For 13 crystals of space group P6/mmm that contain carbon, density and volume per atom were calculated with GFN1-xTB, using tblite 0.8.0. The results are collected below. Mean atomic mass follows from the formula alone and is not a result of the calculations.

| crystal | density (g/cm³) | volume per atom (Å³) | mean atomic mass (u) |
|---|---|---|---|
| ZnC6 | 2.2 | 15.0 | 20 |
| CdAgC12 | 2.9 | 14.7 | 26 |
| AgC6 | 3.2 | 13.3 | 26 |
| NaCdC12 | 2.7 | 12.5 | 20 |
| LiCdC12 | 2.6 | 11.9 | 19 |
| LiZnC12 | 2.3 | 11.4 | 15 |
| AgC12 | 2.9 | 11.2 | 19 |
| LiInC12 | 2.9 | 10.9 | 19 |
| CuC6 | 3.4 | 9.4 | 19 |
| NaC12 | 2.3 | 9.2 | 13 |
| NiC6 | 3.6 | 8.6 | 19 |
| LiC12 | 2.3 | 8.5 | 12 |
| LiC6 | 2.2 | 8.5 | 11 |

Crystals with larger volumes per atom mostly have higher mean atomic masses as well. Compare LiZnC12 and CuC6. With 11.4 Å³, the volume per atom of LiZnC12 is larger than the 9.4 Å³ of CuC6, yet its mean atomic mass, 15 u, is lower than 19 u.